## Crystals that contain germanium: Poisson's ratio, shear modulus and effective hole mass

This table holds Poisson's ratio, shear modulus and effective hole mass of 13 crystals that contain germanium. Each value is a PBEsol result from the unnamed code.

| crystal | Poisson's ratio | shear modulus (GPa) | hole mass (mₑ) |
|---|---|---|---|
| Zn2SiGeAs4 (I-4) | 0.25 | 42.20 | 0.106 |
| Mg2GeSnAs4 (I-4) | 0.31 | 23.04 | 0.134 |
| Zn3SiGe2P6 (C2) | 0.25 | 51.62 | 0.193 |
| MgCdGe2P4 (I-4) | 0.30 | 33.48 | 0.244 |
| GeC (zinc blende) | 0.18 | 151.49 | 0.338 |
| Mg3SiGe2P3N3 (P31m) | 0.29 | 41.42 | 0.352 |
| Ti4NiPt3Ge4 (P-43m) | 0.31 | 69.87 | 0.699 |
| Hf2GeN4 (I-42d) | 0.30 | 75.94 | 0.713 |
| Mg4SiGeSn2N8 (P1) | 0.28 | 73.34 | 0.727 |
| Li4Cd2GeSnS8 (Pm) | 0.33 | 15.45 | 0.753 |
| Na2GeO2 (P2_12_12_1) | 0.22 | 27.89 | 2.044 |
| SiGeSn2O8 (I-4m2) | 0.32 | 80.37 | 2.751 |
| Ge2CO6 (C2) | 0.27 | 39.72 | 3.644 |

Ge2CO6 has the largest effective hole mass in the table, 3.644 mₑ. Zn2SiGeAs4 has the smallest, 0.106 mₑ. Here the Poisson's ratio varies without a clear connection to the effective hole mass. Of the crystals listed, 3 contain oxygen. For them the effective hole mass averages 2.813 mₑ. The remaining crystals average 0.426 mₑ.

Some of these crystals exist only on paper. Calculations like these cannot tell which of them can be made.